For 14 crystals that contain strontium, the density, formation energy and volume per atom were calculated in SevenNet with SevenNet-0, and the table collects the results. The mean atomic mass needed no calculation beyond the formula.

| crystal | structure | mean atomic mass (u) | density (g/cm³) | formation energy (eV/atom) | volume per atom (Å³) |
|---|---|---|---|---|---|
| SrPb3O4 | Pm-3m | 96.7 | 8.847 | −1.4270 | 18.142 |
| SrCa3In2Pd4 | P1 | 86.3 | 5.899 | −0.7048 | 24.297 |
| Sr2TaBiO6 | R-3 | 66.1 | 7.201 | −2.5830 | 15.245 |
| BaSrHfSnO6 | Pmmm | 61.8 | 7.128 | −2.8335 | 14.401 |
| SrMgHf2O6 | I-42m | 56.5 | 7.237 | −3.1897 | 12.961 |
| Sr2ZrHfO6 | P4/mmm | 54.1 | 6.195 | −3.3097 | 14.499 |
| SrGe2PbO6 | Fm-3m | 53.6 | 7.622 | −1.7867 | 11.680 |
| SrCa5GeSnO2 | Amm2 | 51.1 | 3.710 | −1.6053 | 22.886 |
| BaSrZrNbO6 | F-43m | 50.5 | 5.771 | −3.0003 | 14.533 |
| SrCuSO | Pmmm | 49.8 | 4.678 | −1.2091 | 17.679 |
| Sr2TaAlO6 | Fm-3m | 47.9 | 6.549 | −3.1040 | 12.149 |
| Sr2NbInO6 | Amm2 | 47.9 | 5.480 | −2.5261 | 14.514 |
| Ba2SrTi3O9 | Amm2 | 43.3 | 5.467 | −3.1506 | 13.158 |
| BaSrTi2O6 | Imm2 | 41.7 | 5.341 | −3.1530 | 12.955 |

Crystals with a higher mean atomic mass mostly had a higher density as well. One exception was SrCa3In2Pd4: its mean atomic mass was higher than that of SrGe2PbO6 (86.3 u against 53.6 u), yet its density was lower (5.899 g/cm³ against 7.622 g/cm³).

SrCa3In2Pd4 was less dense than SrGe2PbO6 although its atoms were heavier, because they took up more room (24.297 Å³ per atom against 11.680 Å³). At the top of the range in density stood SrPb3O4 with 8.847 g/cm³, and at the bottom SrCa5GeSnO2 with 3.710 g/cm³. Although SrCa5GeSnO2 and BaSrZrNbO6 were nearly equal in mean atomic mass (51.1 u, 50.5 u), the density was 3.710 g/cm³ for SrCa5GeSnO2 and 5.771 g/cm³ for BaSrZrNbO6.